Calculated electron affinity, surface energy, mean nearest-neighbour distance and ionisation energy of films that contain selenium

What follows is a table of electron affinity, surface energy, mean nearest-neighbour distance and ionisation energy for 9 films that contain selenium, computed with CP2K at the PBE+D3(BJ) level.

| crystal | crystal structure | film | electron affinity (eV) | surface energy (J/m²) | mean nearest-neighbour distance (Å) | ionisation energy (eV) |
|---|---|---|---|---|---|---|
| Ga2Se3(010) | Cc | 5.8 Å | 3.9 | 0.5 | 2.38 | 5.36 |
| Hg2TeSe(110) | Pmc2_1 | 7.8 Å | 4.4 | 0.2 | 2.68 | 5.09 |
| BiSb3Te4Se2(010) | Cm | 4.2 Å | 3.5 | 0.4 | 2.74 | 4.73 |
| RbLuSe2(11-20) | R-3m | 4.2 Å | 2.5 | 0.5 | 2.90 | 4.97 |
| AlAgSeS(010) | Cc | 8.3 Å | 4.0 | 0.6 | 2.36 | 5.83 |
| Rb2Se(111) | antifluorite | 13.8 Å | 1.2 | 0.2 | 3.48 | 2.95 |
| CdSe(10-10) | wurtzite | 14.9 Å | 4.6 | 0.4 | 2.63 | 5.66 |
| LaBiSe2O(101) | P4/nmm | 7.9 Å | 4.2 | 0.8 | 2.55 | 4.21 |
| ZnCdSeS(11-20) | R3m | 8.1 Å | 4.1 | 0.5 | 2.39 | 5.89 |

Looking at the ionisation energy and the mean nearest-neighbour distance side by side, one tends to fall as the other rises: a higher ionisation energy mostly comes with a smaller mean nearest-neighbour distance. Set against LaBiSe2O(101), Hg2TeSe(110) breaks the pattern: with 5.09 eV its ionisation energy is higher than the 4.21 eV of LaBiSe2O(101), but with 2.68 Å its mean nearest-neighbour distance is larger than the 2.55 Å of LaBiSe2O(101). The ionisation energy ranges from 2.95 eV for Rb2Se(111) up to 5.89 eV for ZnCdSeS(11-20).